## Films that contain silicon, minimum direct gap and ionisation energy from calculation

Table contents: minimum direct gap and ionisation energy of 15 films that contain silicon, from HSE06@PBE calculations performed with GPAW. Structural relaxation was performed with PBEsol before the property calculations.

| crystal | crystal structure | film | minimum direct gap (eV) | ionisation energy (eV) |
|---|---|---|---|---|
| SiO2(001) | P4_12_12 | 8.7 Å | 5.516 | 9.504 |
| Al2SiGeO7(010) | Cm | 7.9 Å | 4.812 | 8.771 |
| SiGeN2O(010) | Cc | 5.6 Å | 3.492 | 7.247 |
| Li4SiGeO6(010) | Cm | 4.7 Å | 5.785 | 7.227 |
| LiSiNO(100) | Pca2_1 | 5.2 Å | 4.808 | 6.778 |
| Al2SiO5(001) | Cmcm | 4.5 Å | 4.623 | 6.595 |
| MgSiN2(110) | I-42d | 14.7 Å | 4.253 | 6.245 |
| SiC(10-10) | P6_3mc | 8.0 Å, H-capped | 3.772 | 5.640 |
| Si3Sn(11-20) | R3m | 6.0 Å, H-capped | 2.077 | 5.164 |
| Si2Sn(010) | Imm2 | 6.1 Å, H-capped | 1.711 | 5.137 |
| NaSi2N3(110) | Cmc2_1 | 4.8 Å | 4.238 | 5.092 |
| Si3Ge(11-20) | R3m | 9.7 Å, H-capped | 1.648 | 4.952 |
| Si5Ge2C3(100) | C2 | 15.3 Å | 0.915 | 4.941 |
| Si4GeSn(010) | Imm2 | 6.0 Å, H-capped | 1.758 | 4.930 |
| Si2Ge(010) | Imma | 17.5 Å, H-capped | 1.331 | 4.739 |

SiO2(001) has the highest ionisation energy in the table (9.504 eV), and Si2Ge(010) has the lowest ionisation energy (4.739 eV). The data show a general trend of ionisation energy rising with minimum direct gap. Compared with SiGeN2O(010), Al2SiO5(001) has a larger minimum direct gap (4.623 eV against 3.492 eV), while its ionisation energy is lower (6.595 eV against 7.247 eV).